Computed density of states near the Fermi level and Fermi velocity across crystals that contain tin

This table contains 9 crystals that contain tin and their density of states near the Fermi level and Fermi velocity, each calculated with rSCAN in VASP 6.6.1. The geometries used here had been relaxed with r2SCAN.

| crystal | structure | DOS within 0.2 eV of the Fermi level (states/eV per atom) | mean Fermi velocity (×10⁵ m/s) |
|---|---|---|---|
| Cu2AuSn | P-6m2 | 0.41 | 10.08 |
| Cu2AgSn | P-6m2 | 0.40 | 9.92 |
| SnGeSiC | Pmm2 | 0.25 | 8.79 |
| Cu2PdSn | P-6m2 | 0.44 | 7.87 |
| GeSnPbC | Pmm2 | 0.24 | 6.84 |
| NiCu2Sn | P-6m2 | 0.58 | 5.96 |
| TaGeSnC | Pmm2 | 0.49 | 4.71 |
| NbGeSnC | Pmm2 | 0.54 | 4.22 |
| Ac2ZnSn | Heusler | 0.79 | 4.00 |

Cu2AuSn shows the highest Fermi velocity, 10.08 ×10⁵ m/s, while Ac2ZnSn shows the lowest Fermi velocity, 4.00 ×10⁵ m/s. The density of states near the Fermi level is mostly lower where the Fermi velocity is higher, though not in every case. The tendency does not hold for Cu2AuSn and GeSnPbC. The Fermi velocity of Cu2AuSn is higher, 10.08 ×10⁵ m/s against 6.84 ×10⁵ m/s, but its density of states near the Fermi level, 0.41 states/eV per atom, is higher than that of GeSnPbC, 0.24 states/eV per atom.